I calculated the net spin moment per atom, degree of spin polarisation near the Fermi level and lattice parameter a of 10 crystals of space group P-6m2 that contain sulfur with rVV10, using the unnamed plane-wave code, and put the results in the table below.

<table>
<tr><th>crystal</th><th>net moment per atom (μB)</th><th>degree of spin polarisation (%)</th><th>a (Å)</th></tr>
<tr><td>VFeSe2S2</td><td>0.377</td><td>28</td><td>3.26</td></tr>
<tr><td>NbFeSe2S2</td><td>0.267</td><td>17</td><td>3.36</td></tr>
<tr><td>ZrVTe2S2</td><td>0.100</td><td>31</td><td>3.40</td></tr>
<tr><td>TiTeS</td><td>0.027</td><td>23</td><td>3.52</td></tr>
<tr><td>ReMoS4</td><td>0.096</td><td>25</td><td>3.24</td></tr>
<tr><td>FeSbSe2S2</td><td>0.314</td><td>31</td><td>3.58</td></tr>
<tr><td>NbVS4</td><td>0.205</td><td>26</td><td>3.30</td></tr>
<tr><td>TaFeSe2S2</td><td>0.259</td><td>13</td><td>3.35</td></tr>
<tr><td>VCrS4</td><td>0.138</td><td>35</td><td>3.15</td></tr>
<tr><td>NbFeS4</td><td>0.287</td><td>23</td><td>3.30</td></tr>
</table>

The lattice parameter a ranges from 3.15 Å for VCrS4 up to 3.58 Å for FeSbSe2S2. As far as I can tell, the degree of spin polarisation near the Fermi level doesn't follow the lattice parameter a here, in either direction.